## Calculated electron affinity, ionisation energy and minimum direct gap for films with (11-20) faces

For 13 films with (11-20) faces, the electron affinity, ionisation energy and minimum direct gap below were calculated with PBE in VASP.

```
crystal             crystal structure                     film  electron affinity (eV)  ionisation energy (eV)  minimum direct gap (eV)
LuF3(11-20)                     P-3m1                    3.9 Å                     2.2                    9.73                    7.753
LuAlO3(11-20)                     R3c                    7.9 Å                     2.6                    6.20                    3.601
Al5Ga2N7(11-20)                     –  11 Å, Ga at the surface                     3.5                    6.03                    2.572
NaCaLaI6(11-20)                  P312                    4.0 Å                     3.7                    6.04                    2.304
CdS(11-20)                   wurtzite                   12.6 Å                     4.4                    6.07                    1.631
Mg2ZnCdO4(11-20)                 P3m1                    5.1 Å                     3.9                    5.53                    1.622
Ga5SbAs4(11-20)                   R3m                    4.1 Å                     3.8                    5.13                    1.598
AlGa3Sb2As2(11-20)               P3m1                    4.2 Å                     3.7                    5.29                    1.571
GaAlAs2(11-20)                    R3m                    8.1 Å                     4.1                    5.17                    1.389
InSb(11-20)                  wurtzite                    7.0 Å                     4.2                    4.91                    1.095
GaIn2As3(11-20)                     –  11 Å, As at the surface                     4.2                    4.88                    0.658
BeGeAs2(11-20)                    R3m                    9.7 Å                     4.8                    5.03                    0.220
InCuO2(11-20)                P6_3/mmc                    8.4 Å                     4.4                    4.61                    0.214
```

The largest electron affinity belongs to BeGeAs2(11-20), the smallest to LuF3(11-20). Where the electron affinity is larger, the minimum direct gap is mostly smaller. Compare CdS(11-20) and GaAlAs2(11-20): the electron affinity is 4.4 eV against 4.1 eV, the minimum direct gap 1.631 eV against 1.389 eV, so CdS(11-20) combines a larger electron affinity with a minimum direct gap that is larger.